Volume per atom and density across crystals of space group Pm-3n that contain tantalum

For 8 crystals of space group Pm-3n that contain tantalum, I give the volume per atom and density below. These are calculated values, obtained with PBE as implemented in VASP. Mean atomic masses come from the chemical formulas and are not part of the computed results.

```
crystal  volume per atom (Å³)  mean atomic mass (u)  density (g/cm³)
TaGe3                    17.4                   100              9.5
Ta3Si                    16.8                   143             14.1
Ta3Ga                    17.5                   153             14.5
Ta3Ge                    17.3                   154             14.7
Ta3Sn                    18.9                   165             14.6
Ta3Sb                    18.6                   166             14.8
Ta                       18.7                   181             16.0
Ta3Au                    18.0                   185             17.1
```

I see a tendency for a larger volume per atom to go with a higher mean atomic mass. It is not without exceptions. Compare Ta3Sn with Ta3Au: Ta3Sn has the larger volume per atom (18.9 Å³ versus 18.0 Å³), but a mean atomic mass (165 u) that is lower than that of Ta3Au (185 u). The largest volume per atom in the table belongs to Ta3Sn, at 18.9 Å³, and the smallest to Ta3Si, at 16.8 Å³.